### Table of density of states near the Fermi level and net spin moment per atom, films that contain titanium

Listed: density of states near the Fermi level and net spin moment per atom of 6 films that contain titanium. All values were calculated with AM05 in SIESTA. Geometries: relaxed earlier with PBE.

| crystal | crystal structure | film | DOS within 0.2 eV of the Fermi level (states/eV per atom) | net moment per atom (μB) |
|---|---|---|---|---|
| Ti4Si3Sn(001) | – | 10 Å, Sn at the surface | 0.6 | 0.1 |
| Ti2CuSi(010) | – | 7 Å, Cu at the surface | 1.1 | 0.0 |
| Ti4AlSi3(001) | – | 10 Å, Al at the surface | 0.8 | 0.1 |
| Ti4PtSi3(001) | – | 10 Å, Pt at the surface | 0.9 | 0.1 |
| TiFeB2(100) | Pmn2_1 | 9.1 Å | 0.6 | 0.2 |
| TiVO4(100) | Cmmm | 13.0 Å | 0.3 | 0.2 |

The density of states near the Fermi level and the net spin moment per atom tend to move in opposite directions. Of all entries, the density of states near the Fermi level is highest for Ti2CuSi(010), at 1.1 states/eV per atom, and lowest for TiVO4(100), at 0.3 states/eV per atom.